For each of 10 crystals of two elements, the table gives the median optical transition energy and refractive index at 589 nm as calculated with r2SCAN+rVV10 in VASP.

```json
[
  {"crystal": "CO2", "structure": "Cmce", "median optical transition energy (eV)": 9.98, "refractive index at 589 nm": 1.57},
  {"crystal": "GeH4", "structure": "P2_12_12_1", "median optical transition energy (eV)": 8.71, "refractive index at 589 nm": 1.71},
  {"crystal": "Sn2O3", "structure": "R-3", "median optical transition energy (eV)": 6.36, "refractive index at 589 nm": 2.29},
  {"crystal": "MoO3", "structure": "P2_1/m", "median optical transition energy (eV)": 5.90, "refractive index at 589 nm": 2.65},
  {"crystal": "SnS2", "structure": "P6_3mc", "median optical transition energy (eV)": 5.81, "refractive index at 589 nm": 3.07},
  {"crystal": "CdS", "structure": "rock salt", "median optical transition energy (eV)": 5.03, "refractive index at 589 nm": 3.09},
  {"crystal": "AuCl3", "structure": "P2_1/c", "median optical transition energy (eV)": 4.47, "refractive index at 589 nm": 2.92},
  {"crystal": "WSe2", "structure": "P6_3/mmc", "median optical transition energy (eV)": 4.36, "refractive index at 589 nm": 4.21},
  {"crystal": "SnSe", "structure": "Pnma", "median optical transition energy (eV)": 3.13, "refractive index at 589 nm": 4.83},
  {"crystal": "Te2C", "structure": "Cmce", "median optical transition energy (eV)": 2.31, "refractive index at 589 nm": 3.07}
]
```

As a tendency, a higher refractive index at 589 nm goes with a lower median optical transition energy. For WSe2 and Te2C the order is different: WSe2 has the higher refractive index at 589 nm (4.21 versus 3.07), while its median optical transition energy (4.36 eV) is higher than that of Te2C (2.31 eV). The median optical transition energy of CO2 is the highest in the table, at 9.98 eV, and that of Te2C the lowest, at 2.31 eV.